Calculations with AM05 in SIESTA 5.4.2 gave the bulk modulus, density, mean nearest-neighbour distance and formation energy of 6 crystals that contain oxygen, which are collected in this table.

| crystal | bulk modulus (GPa) | density (g/cm³) | mean nearest-neighbour distance (Å) | formation energy (eV/atom) |
|---|---|---|---|---|
| AgAu3O2 (R-3m) | 87 | 11.67 | 2.085 | 0.1066 |
| K2TaSbO6 (Fm-3m) | 169 | 6.17 | 2.155 | -2.0772 |
| ZrO2 (P4_2/nmc) | 199 | 6.10 | 2.079 | -3.4958 |
| AlIn2Cu3O6 (C2/m) | 139 | 5.97 | 1.903 | -1.3269 |
| MgCdO2 (P3m1) | 105 | 4.88 | 2.045 | -1.7547 |
| MgZnO2 (P3m1) | 128 | 4.19 | 1.981 | -2.0143 |

The highest formation energy in the table, 0.1066 eV/atom, was found for AgAu3O2. The lowest, -3.4958 eV/atom, was found for ZrO2. Where the formation energy was higher, the bulk modulus was usually lower. The tendency did not hold for AlIn2Cu3O6 and MgCdO2. AlIn2Cu3O6 had a formation energy of -1.3269 eV/atom and a bulk modulus of 139 GPa, while MgCdO2 had -1.7547 eV/atom and 105 GPa, so the higher formation energy came with the higher bulk modulus.